This table holds electron affinity, ionisation energy and band gap for 13 films with (100) faces that contain nitrogen. The values come from r2SCAN calculations run in VASP 6.6.1.

```
crystal	crystal structure	film	electron affinity (eV)	ionisation energy (eV)	band gap (eV)
TaNO(100)	P2_1/c	14.7 Å	5.079	7.06	1.986
MgGa2SiN4(100)	I-42m	11.4 Å	5.652	6.10	0.444
B3P2N(100)	Imm2	9.0 Å	4.468	5.86	1.389
NaNO2(100)	Imm2	8.9 Å	3.097	5.71	2.610
Ga5AsP3N(100)	Imm2	7.5 Å	4.397	5.16	0.762
Hf2N2O(100)	C2/m	11.1 Å	2.663	4.90	2.238
Sc3InN4(100)	I4/mmm	9.0 Å	2.444	4.10	1.652
Sc3Al2N5(100)	C2/m	8.8 Å	2.851	4.06	1.208
Sc5InN6(100)	C2/m	6.8 Å	2.653	3.86	1.209
YSc4N5(100)	I4/m	3.6 Å	2.353	3.63	1.275
Sc2GaN3(100)	Cmc2_1	5.4 Å	1.922	3.27	1.345
YAl2N3(100)	P2_1/m	11.1 Å	2.570	2.82	0.247
YScN2(100)	P4/nmm	8.4 Å	2.569	2.78	0.213
```

No crystal here exceeds the electron affinity of MgGa2SiN4(100), which is 5.652 eV, and none falls below that of Sc2GaN3(100), which is 1.922 eV. The electron affinity and the ionisation energy tend to rise together: a larger electron affinity usually comes with a higher ionisation energy. Sc5InN6(100) and Sc3InN4(100) go against this. The electron affinity is 2.653 eV for Sc5InN6(100) and 2.444 eV for Sc3InN4(100), while the ionisation energy is 3.86 eV for Sc5InN6(100) and 4.10 eV for Sc3InN4(100), so Sc5InN6(100) has the lower ionisation energy despite its larger electron affinity. Averaged over the 6 crystals that contain scandium, the electron affinity is 2.465 eV, against 3.989 eV for the rest.